The table below lists change in volume per atom, density of states near the Fermi level, substitution energy and distance to the site's neighbours for 14 cobalt-doped crystals, calculated with PBEsol in VASP.

```
crystal     crystal structure                                                             defect  change in volume (%)  DOS within 0.4 eV of the Fermi level (states/eV per atom)  substitution energy (eV)  mean distance to neighbours (Å)
IrRu5                     R32                                         Co-doped, cell of 24 atoms                  −1.1                                                       0.85                      0.58                           2.6351
YIr2              cubic Laves                                         Co-doped, cell of 24 atoms                  −1.1                                                       0.77                      0.63                           2.5775
NiSe                NiAs type                                         Co-doped, cell of 32 atoms                  −0.3                                                       0.71                      0.16                           2.4637
BaHfAl6Ni4             P6/mmm                                         Co-doped, cell of 36 atoms                  −0.2                                                       0.63                      0.64                           2.5298
CaFe2As2               I4/mmm                                         Co-doped, cell of 25 atoms                  −0.1                                                       0.62                     −0.21                           2.2991
SrPd2             cubic Laves                                         Co-doped, cell of 24 atoms                  −1.3                                                       0.58                      1.72                           2.6372
BaPd2As2               I4/mmm                                         Co-doped, cell of 25 atoms                  −0.5                                                       0.57                      0.79                           2.3649
LiFeO2               I4_1/amd                                         Co-doped, cell of 32 atoms                  −0.1                                                       0.56                      0.34                           1.9236
Al4NiRu                  R-3m                                         Co-doped, cell of 24 atoms                  −1.5                                                       0.49                     −0.06                           2.4304
YRh2Si2                I4/mmm                                         Co-doped, cell of 25 atoms                  −1.0                                                       0.44                      0.81                           2.3016
HfN                 rock salt                                         Co-doped, cell of 32 atoms                  −1.0                                                       0.44                      4.78                           2.2535
NiPtSi                   Imm2  Co-doped, +3% biaxial strain in the (110) plane, cell of 24 atoms                  −0.2                                                       0.40                      0.10                           2.6068
Al5Cu                    Cmmm                                         Co-doped, cell of 36 atoms                  −0.9                                                       0.38                     −0.57                           2.7002
NbAl5Ni2               I4/mmm                                         Co-doped, cell of 32 atoms                  −0.2                                                       0.32                      0.04                           2.5553
```

Within this set, the substitution energy gives no clear indication of the density of states near the Fermi level. The 4 crystals that contain aluminium have a mean density of states near the Fermi level of 0.46 states/eV per atom. The others have a mean of 0.59 states/eV per atom. Of all entries, Co-doped IrRu5 has the highest density of states near the Fermi level (0.85 states/eV per atom) and Co-doped NbAl5Ni2 the lowest (0.32 states/eV per atom).

The defects considered carry no charge, and the pure elements serve as the reference for added or removed atoms.